**Distance to the site's neighbours and substitution energy for gold-doped crystals: calculated values**

For 6 gold-doped crystals, the distance to the site's neighbours and substitution energy were calculated with PBEsol, using CP2K, and are collected in the following table.

```
crystal	crystal structure	defect	mean distance to neighbours (Å)	substitution energy (eV)
CdSnSb2	I-42d	Au-doped, +0.75% biaxial strain in the (001) plane, cell of 32 atoms	2.6879	0.272
HgZnTe2	R3m	Au-doped, cell of 28 atoms	2.7271	1.211
Bi2SeO2	I4/mmm	Au-doped, cell of 25 atoms	2.5683	3.174
Ag	fcc	Au-doped, cell of 27 atoms	2.8738	-0.197
CoSi2	R-3m	Au-doped, −1% biaxial strain in the (111) plane, cell of 24 atoms	2.4779	1.919
PtSn2	fluorite	Au-doped, cell of 24 atoms	2.8982	0.882
```

Where the substitution energy is higher, the distance to the site's neighbours is mostly smaller. This does not hold for Au-doped HgZnTe2 and Au-doped CdSnSb2. The substitution energy of Au-doped HgZnTe2 is higher (1.211 eV against 0.272 eV), but its distance to the site's neighbours is larger, at 2.7271 Å against 2.6879 Å.